Crystals that contain lead, calculated band gaps

For 9 crystals that contain lead we have calculated the band gaps with PBEsol0, and the runs were done in VASP. The results are tabulated below. The crystal structures had been relaxed beforehand with PBEsol. The mean atomic mass given in the table is simply taken from the formula of each crystal.

```
crystal,structure,band gap (eV),mean atomic mass (u)
SrTi2PbO6,Pmm2,4.0,49
Pb2TeSe,P3m1,2.0,155
BaPbO3,Imma,1.3,79
ZrHfPb2O6,P4mm,3.9,78
ZrTiPb2O6,I4mm,4.0,65
CaTi2PbO6,Pmm2,4.5,44
Ca2HfPbO6,P4/mmm,2.8,56
ZrTiPb2O6,P4mm,3.6,65
BaTi2PbO6,Pmm2,3.9,54
```

Band gap runs from 1.3 eV for BaPbO3 up to 4.5 eV for CaTi2PbO6. Taken across the table, the crystals with the higher mean atomic mass mostly show the smaller band gap. ZrHfPb2O6 goes against this: its mean atomic mass is higher than that of Ca2HfPbO6 (78 u against 56 u), yet its band gap is larger (3.9 eV against 2.8 eV). With just one element replaced by the next in its group, the band gap goes down step by step: CaTi2PbO6 4.5 eV, SrTi2PbO6 4.0 eV, BaTi2PbO6 3.9 eV. Not all of these crystals need exist outside calculations. Some are purely hypothetical, and these results say nothing about whether they can be made.